This table gives the effective electron mass and band gap of 12 crystals that contain antimony as calculated with PBEsol in Quantum ESPRESSO. Before these calculations, the crystal structures had been relaxed with PBE. The column of mean atomic mass comes from the formula, not from the calculations.

```
crystal             electron mass (mₑ)  band gap (eV)  mean atomic mass (u)
TaNbSbAsO10 (Amm2)               1.055           2.40                    45
Li2TaSbO6 (R3)                   0.673           3.02                    41
NbSb2AsO10 (Amm2)                0.475           1.20                    41
CsKAgSbCl6 (F-43m)               0.346           1.25                    61
B3SbAsP (P3m1)                   0.319           0.46                    43
BSb (zinc blende)                0.310           0.69                    66
Sr2AlSbO6 (Fm-3m)                0.277           1.80                    42
K2NaAu3Sb2 (R-3m)                0.277           0.87                   117
K4Ag2SbAs (Amm2)                 0.274           1.07                    71
Al6Sb3AsP2 (Cm)                  0.118           0.31                    55
Al4SbAs3 (Amm2)                  0.102           0.66                    57
Al6Sb3As2P (Cm)                  0.097           0.32                    59
```

The band gap and the effective electron mass move mostly in the same direction: a larger band gap usually goes with a larger effective electron mass. K4Ag2SbAs and B3SbAsP go against this tendency: K4Ag2SbAs has the larger band gap (1.07 eV against 0.46 eV), yet its effective electron mass is smaller, 0.274 mₑ against 0.319 mₑ. Another case of this kind involves Sr2AlSbO6 and NbSb2AsO10. Although Sr2AlSbO6 has the larger band gap of the two, 1.80 eV compared with 1.20 eV, its effective electron mass of 0.277 mₑ is smaller than the value of 0.475 mₑ found for NbSb2AsO10.